**Table of distance to the site's neighbours and change in volume per atom for point defects in crystals that contain silicon**

Here we list distance to the site's neighbours and change in volume per atom for 7 point defects in crystals that contain silicon. The calculations used LDA and were run in VASP 6.6.1.

```
crystal     crystal structure                      defect  mean distance to neighbours (Å)  change in volume (%)
SiO2                   rutile                     12.5% N                            1.793                  1.65
Si3Sn                     R3m  Al-doped, cell of 28 atoms                            2.410                 -1.59
Si5Sn                    C2/m                      25% In                            2.531                 -0.35
SiGe                 wurtzite                    12.5% In                            2.540                  3.28
Li4HgRh2Si                R3m  In-doped, cell of 32 atoms                            2.664                  2.85
TiNiSi2                P4/mmm                      25% Pd                            2.670                  3.08
TiSi                     Pnma                      25% Mg                            2.679                  4.96
```

- Crystals with a larger change in volume per atom mostly have a larger distance to the site's neighbours as well. There are exceptions.
- Compare SiO2 with 12.5% N and Al-doped Si3Sn. SiO2 with 12.5% N has the larger change in volume per atom, 1.65 % against -1.59 %. But its distance to the site's neighbours is smaller, 1.793 Å against 2.410 Å.
- TiSi with 25% Mg has the largest change in volume per atom in the table, 4.96 %. Al-doped Si3Sn has the smallest change in volume per atom, -1.59 %.